# Crystals of space group Pm that contain indium, computed density, mean nearest-neighbour distance and band gap

10 crystals of space group Pm that contain indium are listed below with their density, mean nearest-neighbour distance and band gap. All values were calculated with r2SCAN in the unnamed plane-wave code.

```json
[
  {"crystal": "AlGaIn2P4", "density (g/cm³)": 4.08, "mean nearest-neighbour distance (Å)": 2.41, "band gap (eV)": 1.561},
  {"crystal": "AlGaInB5N8", "density (g/cm³)": 4.73, "mean nearest-neighbour distance (Å)": 1.62, "band gap (eV)": 2.916},
  {"crystal": "Al5In3N8", "density (g/cm³)": 5.03, "mean nearest-neighbour distance (Å)": 1.93, "band gap (eV)": 2.058},
  {"crystal": "AlGaIn2As4", "density (g/cm³)": 5.10, "mean nearest-neighbour distance (Å)": 2.50, "band gap (eV)": 0.691},
  {"crystal": "Al2GaIn", "density (g/cm³)": 5.15, "mean nearest-neighbour distance (Å)": 2.79, "band gap (eV)": 0.000},
  {"crystal": "AlGa2InSb3As", "density (g/cm³)": 5.18, "mean nearest-neighbour distance (Å)": 2.60, "band gap (eV)": 0.000},
  {"crystal": "Ga4In4As7P", "density (g/cm³)": 5.34, "mean nearest-neighbour distance (Å)": 2.49, "band gap (eV)": 0.433},
  {"crystal": "AlGaIn2N4", "density (g/cm³)": 6.08, "mean nearest-neighbour distance (Å)": 1.97, "band gap (eV)": 1.292},
  {"crystal": "In3Cu2Ag5", "density (g/cm³)": 9.09, "mean nearest-neighbour distance (Å)": 2.73, "band gap (eV)": 0.000},
  {"crystal": "In2CuAgPd4", "density (g/cm³)": 10.75, "mean nearest-neighbour distance (Å)": 2.75, "band gap (eV)": 0.000}
]
```

AlGaIn2P4 sits at the bottom in density with 4.08 g/cm³. In2CuAgPd4 sits at the top with 10.75 g/cm³. Where the band gap is larger, the density is usually lower. Compare AlGaIn2N4 and Al2GaIn: band gap 1.292 eV against 0.000 eV, density 6.08 g/cm³ against 5.15 g/cm³. Despite the larger band gap, AlGaIn2N4 has the higher density. Averaged over the 7 crystals that contain aluminium, the density is 5.05 g/cm³. Averaged over the others, it is 8.39 g/cm³. AlGaIn2N4 6.08 g/cm³, AlGaIn2P4 4.08 g/cm³, AlGaIn2As4 5.10 g/cm³: one element replaced down the group, the density not monotonic.